This table summarizes formation energy, Debye temperature and shear modulus of 9 crystals that contain phosphorus, as computed at the MACE-MPA-0 level with MACE.

```
crystal            formation energy (eV/atom)  elastic Debye temperature (K)  shear modulus (GPa)
MnSnPN (P3m1)                          −0.002                          236.7                 17.7
InBPN (P3m1)                           −0.100                          381.4                 38.6
AlB2AsP2 (P3m1)                        −0.136                          515.4                 50.2
In3As2P (P3m1)                         −0.237                          231.5                 22.9
In4As3P (Pm)                           −0.249                          234.0                 23.9
Fe3NiAsP (Pmn2_1)                      −0.306                          367.1                 48.7
Ta6As5P (P-62m)                        −0.552                          402.6                118.5
Eu3Zn6As5P (P31m)                      −0.704                          263.5                 31.4
YAl3P2N2 (Cm)                          −0.959                          434.7                 35.7
```

Across the set, shear modulus spans 17.7 GPa (MnSnPN) to 118.5 GPa (Ta6As5P). Crystals with a higher Debye temperature tend to have a higher shear modulus as well. Compared with Fe3NiAsP, YAl3P2N2 has a higher Debye temperature (434.7 K versus 367.1 K) and yet a lower shear modulus (35.7 GPa versus 48.7 GPa).